### Minimum direct gaps in crystals that contain caesium, calculated values

This entry gives minimum direct gaps for 18 crystals that contain caesium. The values come from r2SCAN calculations in VASP. Structures were relaxed with PBEsol before these calculations. The column for mean atomic mass is not computed. It is taken from the chemical formula.

```
crystal,minimum direct gap (eV),mean atomic mass (u)
Cs4TiSnCl12 (P4/mmm),2.7,62.4
Cs2Ca2BrCl5 (Cmmm),5.8,60.3
Cs2LiSbBr6 (P4/mmm),0.2,87.4
CsPbCl3 (Amm2),2.6,89.3
CsRbSnI5Br (Imm2),0.3,116.8
CsMo2BO8 (P-3m1),3.8,38.6
Cs2BaSnI6 (P4/m),1.8,128.3
CsAgPb2Br6 (P4/mmm),1.9,113.5
CsRbPb2Cl6 (P4/mmm),2.3,84.5
CsKSnF6 (P3m1),6.4,45.0
Cs2LiBiI6 (P4/mmm),0.2,124.3
CsInBrCl (P4mm),3.3,90.8
CsLiTa2O6 (Fm-3m),2.5,59.8
CsPbBr3 (Amm2),2.1,116.0
Cs3NaIBrCl2 (P4/mmm),4.2,87.4
Cs2Tl2BrCl5 (I4mm),1.5,93.2
Cs2Pb2IBr5 (Cmmm),1.9,120.7
CsSnI3 (cubic perovskite),0.3,126.5
```

The mean atomic mass is almost equal for Cs2Ca2BrCl5 (60.3 u) and CsLiTa2O6 (59.8 u). The minimum direct gap is not: 5.8 eV against 2.5 eV. Mean atomic mass and minimum direct gap tend to move in opposite directions. Where the mean atomic mass is higher, the minimum direct gap is mostly smaller. An example that breaks the trend is Cs2Pb2IBr5, whose mean atomic mass of 120.7 u is higher than the 87.4 u of Cs2LiSbBr6, but whose minimum direct gap of 1.9 eV is larger than the 0.2 eV of Cs2LiSbBr6. A further case runs against the trend. Cs3NaIBrCl2 has a higher mean atomic mass than CsLiTa2O6 (87.4 u and 59.8 u). Even so, the minimum direct gap of Cs3NaIBrCl2 is larger than that of CsLiTa2O6 (4.2 eV and 2.5 eV). Crystals that contain lithium number 3. On average their minimum direct gap is 1.0 eV. For the remaining crystals it is 2.7 eV. These calculations do not show whether all of these crystals can be made. Some exist only on paper.